Here are 6 crystals of space group Immm. For each one we give the band gap and effective hole mass, calculated with PBEsol in CP2K 2026.2. We did not relax the structures with the same method. That step was done with r2SCAN. With PBEsol, calculated band gaps tend to come out smaller than measured values.

| crystal | band gap (eV) | hole mass (mₑ) |
|---|---|---|
| Na2NiO2 | 0.518 | 3.59 |
| Sc4InN5 | 0.523 | 0.46 |
| ZrGe2O6 | 0.728 | 1.61 |
| Si2GeSnO8 | 2.510 | 1.34 |
| HfSi2GeO8 | 2.512 | 1.48 |
| Hf2SiSnO8 | 2.555 | 1.94 |

Hf2SiSnO8 has the largest band gap in the table, at 2.555 eV. Na2NiO2 has the smallest band gap, at 0.518 eV. In this table, the band gap and the effective hole mass show no clear relation. The mean band gap is 2.526 eV for the 3 crystals that contain silicon. It is 0.590 eV for all the others.